### Computed density and mean nearest-neighbour distance for crystals of space group P3m1

This table collects calculated density and mean nearest-neighbour distance for 12 crystals of space group P3m1, obtained with PET-OMat-S+D3(BJ) in UPET 0.3.1. The mean atomic mass column is derived from the formula, not from the calculations.

```
crystal      density (g/cm³)  mean atomic mass (u)  mean nearest-neighbour distance (Å)
CaPb2I6                5.467                135.10                                 3.20
AlGaInSb3              5.161                 96.13                                 2.69
ZrHf3Se4S4             6.445                 89.23                                 2.58
Al3Sb3As5P             4.375                 70.98                                 2.52
HfTiSe2S2              5.834                 74.74                                 2.52
Mg8TeSe3S4             2.880                 42.95                                 2.49
Al2Ga6TeSe7            4.760                 72.04                                 2.48
AlGa2As3               4.731                 65.20                                 2.46
Zn2CdS3                4.417                 56.56                                 2.36
ZrZnN2                 6.271                 46.15                                 2.03
SiGePb2N4              7.584                 71.39                                 1.94
AlBN2                  3.331                 16.45                                 1.64
```

Most crystals with a higher mean atomic mass also show a larger mean nearest-neighbour distance. Compared with Mg8TeSe3S4, SiGePb2N4 goes against the tendency. Its mean atomic mass is higher (71.39 u against 42.95 u), but its mean nearest-neighbour distance is smaller (1.94 Å against 2.49 Å).